# Birefringence and minimum direct gap in crystals that contain oxygen

The table lists birefringence and minimum direct gap for 14 crystals that contain oxygen. All values were calculated with LDA in VASP 6.6.1.

| crystal | birefringence, extraordinary less ordinary index | minimum direct gap (eV) |
|---|---|---|
| MgHf2ZnO6 (R3) | -0.14 | 4.65 |
| ZrTiGe2O6 (P4mm) | -0.08 | 2.31 |
| PbZrO3 (P4mm) | -0.07 | 2.55 |
| ScInO3 (R3c) | -0.07 | 2.97 |
| Mg3ZnO4 (P4/mmm) | -0.03 | 3.84 |
| Ca5ZnO6 (P-3m1) | -0.03 | 3.56 |
| LaAlO3 (R-3c) | -0.02 | 3.92 |
| Mg5ZnO6 (P-3m1) | -0.01 | 3.74 |
| MgZrO3 (P4mm) | -0.01 | 2.33 |
| SiO2 (P4_12_12) | 0.00 | 5.51 |
| BaO (rock salt) | 0.00 | 1.70 |
| CeSeO (half-Heusler) | 0.00 | 1.09 |
| Hf2SiSnO8 (I-4m2) | 0.13 | 3.58 |
| TaAlSiGeO8 (I-4m2) | 0.14 | 4.13 |

SiO2 has the largest minimum direct gap in the table, 5.51 eV. CeSeO has the smallest, 1.09 eV. Sorting by minimum direct gap does not bring out any clear order in birefringence. Averaged over the 3 crystals that contain silicon, the minimum direct gap comes to 4.41 eV. Over the others it comes to 2.97 eV.